## Results for crystals of space group P4/mmm: elastic constant C11 and volume per atom

The following table holds the elastic constant C11 and volume per atom of 17 crystals of space group P4/mmm. All values come from calculations with PBE in VASP.

| crystal | C11 (GPa) | volume per atom (Å³) |
|---|---|---|
| AlCo2Mo | 403.3 | 12.24 |
| TiNbB2 | 359.3 | 11.95 |
| Li5InP | 63.2 | 17.74 |
| Mg2CdPI2Cl | 79.8 | 27.00 |
| In3Au | 48.5 | 24.67 |
| Li4PbSe2I2 | 41.5 | 28.31 |
| NiPd | 266.2 | 13.24 |
| TiAl2Ag | 174.8 | 16.26 |
| Zr2CN | 463.8 | 12.60 |
| CdSnSeS | 85.8 | 24.31 |
| Cs2GePbCl6 | 51.2 | 34.26 |
| Hf2CN | 502.1 | 12.09 |
| Al2CoRu | 301.6 | 12.65 |
| MgHgS2 | 116.0 | 20.05 |
| TiAl2PbO6 | 314.1 | 10.27 |
| Tl2IBr | 34.4 | 36.26 |
| YSc2GaN4 | 331.0 | 12.13 |

Sorting by elastic constant C11, we find that the volume per atom mostly falls as the elastic constant C11 rises. A comparison of Zr2CN and TiAl2PbO6 runs against this tendency. Zr2CN has the higher elastic constant C11 of the two (463.8 GPa against 314.1 GPa), while its volume per atom (12.60 Å³) is larger than that of TiAl2PbO6 (10.27 Å³). Grouping the 3 crystals that contain iodine gives a mean volume per atom of 30.52 Å³. Outside this group the mean is 16.75 Å³.